The table lists the mean nearest-neighbour distance and surface energy of 9 films that contain nickel. All values were calculated with PBEsol in the unnamed code.

| crystal | crystal structure | film | mean nearest-neighbour distance (Å) | surface energy (J/m²) |
|---|---|---|---|---|
| TiNiO3(0001) | R-3 | 4.5 Å | 1.8118 | 1.950 |
| NiPdSi(010) | Amm2 | 11.2 Å | 2.3192 | 1.783 |
| TiNiSi4(11-20) | R-3m | 9.1 Å | 2.3259 | 1.640 |
| NiPdSi2(010) | Pmn2_1 | 10.7 Å | 2.3289 | 1.922 |
| MnNi3(311) | Cu3Au type | 4.2 Å | 2.3377 | 2.766 |
| NiPtGe(100) | Pmmn | 5.6 Å | 2.3459 | 1.459 |
| NiCu(10-10) | R-3m | 6.4 Å | 2.4048 | 2.378 |
| TiGaNi(10-10) | P-62m | 11.6 Å | 2.4486 | 2.438 |
| NiBi(11-20) | NiAs type | 6.2 Å | 2.6111 | 1.014 |

In this table the surface energy and the mean nearest-neighbour distance show no clear relation.